## Longitudinal speed of sound, minimum optical phonon frequency and shear modulus calculated for crystals that contain sodium

Calculated values of the longitudinal speed of sound, minimum optical phonon frequency and shear modulus are reported for 14 crystals that contain sodium. MACE 0.3.16 was used throughout, with MACE-MPA-0 as the method.

| crystal | longitudinal speed of sound (km/s) | min. optical phonon at Γ (cm⁻¹) | shear modulus (GPa) |
|---|---|---|---|
| Na2MgSi2O6 (R-3) | 6.06 | 118.81 | 32.39 |
| Na3NbH6O7 (R3) | 4.94 | 112.71 | 18.85 |
| NaNbO3 (R3c) | 5.91 | 99.60 | 40.14 |
| Na2LaNdO4 (I-4m2) | 5.34 | 76.37 | 42.15 |
| NaSrTa2O6 (Cmmm) | 6.10 | 68.42 | 82.67 |
| NaSbO3 (cubic perovskite) | 7.41 | 68.02 | 99.62 |
| NaTaO2 (P6_3/mmc) | 5.93 | 63.90 | 106.80 |
| NaLiNi4O6 (P-3m1) | 6.47 | 59.08 | 61.12 |
| Na2TaAsO6 (R-3) | 6.12 | 49.83 | 54.62 |
| NaCu3O2 (R-3m) | 4.15 | 36.45 | 6.14 |
| Na2NbSbO6 (P4/mmm) | 8.00 | -108.78 | 101.12 |
| Na2TaNbO6 (P4/m) | 6.90 | -130.79 | 100.59 |
| NaNdTa2O6 (Fm-3m) | 5.98 | -167.02 | 62.26 |
| Na3Bi2PS6 (P-3m1) | 4.18 | -244.30 | 25.99 |

Within this set, the minimum optical phonon frequency and the shear modulus appear to be unrelated. The minimum optical phonon frequency ranges from -244.30 cm⁻¹ for Na3Bi2PS6 to 118.81 cm⁻¹ for Na2MgSi2O6. Negative entries in the phonon frequency table are to be read as imaginary frequencies. Where they occur, the structure is not stable in this form.